We consider 7 crystals of space group P3m1 that contain nitrogen. Their band gaps, given in the table, are results of PW91 calculations carried out in Elk 10.4.9. The structures on which these results rest had been relaxed with PBEsol beforehand. It should be kept in mind that the mean atomic mass follows from the formula alone and is not a computed result. Whether each of these crystals can be made is not settled by calculations of this kind. Some of them exist only on paper.

\begin{tabular}{lrr}
\hline
crystal & mean atomic mass (u) & band gap (eV) \\
\hline
ScAlN2 & 24.99 & 3.29 \\
GaAlN2 & 31.18 & 2.90 \\
YAlN2 & 35.98 & 1.84 \\
InAlN2 & 42.45 & 1.00 \\
Nb2WCN2 & 68.28 & 0.00 \\
Hf2TiCN2 & 74.15 & 0.00 \\
ZrHf2CN2 & 81.37 & 0.00 \\
\hline
\end{tabular}

The band gap and the mean atomic mass tend to move in opposite directions: where the band gap is larger, the mean atomic mass is mostly lower. The mean band gap is 0.00 eV among the 3 crystals that contain carbon and 2.26 eV among the rest.